Calculated values of the densities of states near the Fermi level are given below for 12 crystals that contain copper. They were obtained with PBE+D3(BJ), using CP2K 2026.2. The geometries had been obtained in advance by relaxation with PBE. No calculation enters the mean atomic mass, which is fixed by the formula of each crystal.

```
crystal,structure,DOS within 0.2 eV of the Fermi level (states/eV per atom),mean atomic mass (u)
BaCu,P6_3/mmc,0.60,100.44
Al5Cu3,Pmm2,0.33,40.69
CuSe2,Pnnm,0.50,73.83
InCu,R-3m,0.41,89.18
Mg6CuSn,Amm2,0.36,41.01
CdCuSn2O6,R3,0.37,50.94
MgCu3S4,P4mm,0.31,42.90
Al2Cu,I4/mcm,0.34,39.17
In5Cu2,I4/mmm,0.45,100.17
CuAgSn,I4/mmm,0.31,96.71
CuAuSn4Bi4,C2,0.51,157.13
In4CuAg,I422,0.41,105.12
```

The comparison of BaCu with In5Cu2 is instructive. With a mean atomic mass of 100.44 u and 100.17 u, respectively, the two are almost alike in this respect, but their densities of states near the Fermi level of 0.60 states/eV per atom and 0.45 states/eV per atom are clearly distinct. Crystals with a higher mean atomic mass tend to have a higher density of states near the Fermi level as well. The tendency does not hold for CuAgSn and Mg6CuSn. Here CuAgSn has the higher mean atomic mass (96.71 u, against 41.01 u for Mg6CuSn), but its density of states near the Fermi level, 0.31 states/eV per atom, is lower than the 0.36 states/eV per atom found for Mg6CuSn.